**Computed electron affinity and surface energy of films that contain tellurium**

We calculated electron affinity and surface energy for 9 films that contain tellurium with PBE in GPAW, and the results are collected in the table below.

```json
[
  {"crystal": "TlSbTe2(11-20)", "crystal structure": "R-3m", "film": "4.5 Å", "electron affinity (eV)": 3.5, "surface energy (J/m²)": 0.135},
  {"crystal": "Zn2CdTe3(11-20)", "crystal structure": "P3m1", "film": "6.7 Å", "electron affinity (eV)": 3.7, "surface energy (J/m²)": 0.229},
  {"crystal": "Hf5Te4(001)", "crystal structure": "I4/m", "film": "3.8 Å", "electron affinity (eV)": 3.7, "surface energy (J/m²)": 1.069},
  {"crystal": "GaInTeSe(100)", "crystal structure": "C2", "film": "8.4 Å", "electron affinity (eV)": 4.0, "surface energy (J/m²)": 0.050},
  {"crystal": "Pb3Te2Se(10-10)", "crystal structure": "P-3m1", "film": "3.9 Å", "electron affinity (eV)": 4.0, "surface energy (J/m²)": 0.416},
  {"crystal": "CdSn2Te2Se(010)", "crystal structure": "P2_1/m", "film": "4.4 Å", "electron affinity (eV)": 4.1, "surface energy (J/m²)": 0.091},
  {"crystal": "Ge2Sn2Te3Se(010)", "crystal structure": "Cm", "film": "6.5 Å", "electron affinity (eV)": 4.2, "surface energy (J/m²)": 0.294},
  {"crystal": "TlBiTe2(10-10)", "crystal structure": "R-3m", "film": "7.9 Å", "electron affinity (eV)": 4.4, "surface energy (J/m²)": 0.269},
  {"crystal": "InSb3Te4Se2(010)", "crystal structure": "Cm", "film": "6.3 Å", "electron affinity (eV)": 4.7, "surface energy (J/m²)": 0.272}
]
```

There is no obvious pattern connecting electron affinity with surface energy in the table. For surface energy, the range runs from 0.050 J/m² for GaInTeSe(100) up to 1.069 J/m² for Hf5Te4(001).